### Crystals of space group R-3m and their calculated elastic constant C44, Young's modulus and formation energy

For 12 crystals of space group R-3m, we calculated the elastic constant C44, Young's modulus and formation energy with PBEsol, using VASP 6.6.1. The results are collected in the table below.

```
crystal	C44 (GPa)	Young's modulus (GPa)	formation energy (eV/atom)
LiHF2	7	52.1	-2.3789
K2SrC2O6	14	52.8	-2.0804
Li6BiSb	22	60.8	-0.6096
SrPbSe2	42	69.9	-1.2857
Ca2MgP2O8	7	72.4	-2.8148
CaPbSe2	44	75.8	-1.2666
RbLuF4	31	76.3	-3.7340
MgPbSe2	40	78.5	-0.8651
MgBeSe2	49	104.1	-0.7540
PtGeO2	34	124.2	-0.7296
Hf2Ni3S2	53	157.5	-0.6227
Ti3Co4Pt	59	182.9	-0.4898
```

In the series MgPbSe2 40 GPa, CaPbSe2 44 GPa, SrPbSe2 42 GPa, only one element changes, moving down a group of the periodic table, but the elastic constant C44 does not change in one direction throughout. A higher elastic constant C44 is mostly accompanied by a higher Young's modulus in this set, though not in every case. An example that departs from the trend is SrPbSe2. Its elastic constant C44 of 42 GPa lies above the 31 GPa of RbLuF4, yet its Young's modulus is lower: 69.9 GPa against 76.3 GPa. Taking only the 3 crystals that contain oxygen, the mean elastic constant C44 comes to 18 GPa. Over all other entries it is 39 GPa.